Using the unnamed code with PBEsol, the electronic permittivity and minimum direct gap were calculated for 16 crystals that contain barium, and the table below presents them side by side.

| crystal | structure | electronic relative permittivity | minimum direct gap (eV) |
|---|---|---|---|
| BaSrTe2 | R-3m | 6.3 | 2.0 |
| BaTiF6 | R-3m | 2.7 | 4.7 |
| Ba3Zr2PbO9 | P-3m1 | 5.1 | 3.2 |
| Ba2ZrPbO6 | Fm-3m | 5.2 | 2.4 |
| Ba2ZrPbO6 | I4/m | 5.3 | 2.2 |
| Ba2ZnWO6 | Fm-3m | 5.0 | 3.2 |
| BaZrAl2O6 | R32 | 4.9 | 3.1 |
| Ba2GeO4 | I4/mmm | 4.6 | 3.0 |
| Ba2TiSnO6 | Amm2 | 5.1 | 2.7 |
| Ba2LuSbO6 | Fm-3m | 4.4 | 3.6 |
| Ba2ZnMoO6 | Fm-3m | 5.4 | 2.4 |
| BaF2 | Pnma | 2.6 | 7.1 |
| Ba2ZrTiO6 | Fm-3m | 5.7 | 2.4 |
| BaPb3O4 | I4mm | 6.2 | 2.0 |
| Ba3P2O8 | R-3m | 3.4 | 5.4 |
| BaCl2 | Pnma | 3.4 | 4.9 |

If we order the crystals by electronic permittivity, we see that those with a higher electronic permittivity mostly have a smaller minimum direct gap, though not in every case. Compare Ba3Zr2PbO9 with Ba2GeO4: Ba3Zr2PbO9 has the higher electronic permittivity, 5.1 against 4.6, while its minimum direct gap of 3.2 eV is larger than the 3.0 eV of Ba2GeO4. BaSrTe2 stands out with an electronic permittivity of 6.3, the highest in the table, while the electronic permittivity of BaF2, at 2.6, is the lowest. A mean electronic permittivity of 5.0 is found for the 12 crystals that contain oxygen, against 3.8 for all the rest.